This table covers 9 films with (110) faces. Listed are mean nearest-neighbour distance and work function, calculated at the PBEsol level with GPAW.

\begin{tabular}{lrrrr}
\hline
crystal & crystal structure & film & mean nearest-neighbour distance (Å) & work function (eV) \\
\hline
Mo(110) & bcc & 6.6 Å & 2.6452 & 4.79 \\
Li3Cd(110) & Fm-3m & 13.9 Å & 2.7952 & 3.29 \\
Hf3Be2Ru5(110) & – & 11 Å, Be at the surface & 2.5141 & 4.48 \\
ZnAl2GaPd2(110) & – & 8 Å, Ga at the surface & 2.4887 & 4.49 \\
V2MnCo(110) & P4/mmm & 8.1 Å & 2.3811 & 4.72 \\
NbBiTe4(110) & Imma & 11.4 Å & 2.7637 & 4.99 \\
WMo2(110) & I4/mmm & 11.1 Å & 2.6486 & 4.68 \\
NbP(110) & I4\_1md & 7.0 Å & 2.4478 & 4.00 \\
Ti2Ta3C5(110) & – & 8 Å, Ti at the surface & 2.0057 & 3.75 \\
\hline
\end{tabular}

Values of mean nearest-neighbour distance range from 2.0057 Å for Ti2Ta3C5(110) to 2.7952 Å for Li3Cd(110). Across these crystals, mean nearest-neighbour distance and work function vary without a clear connection.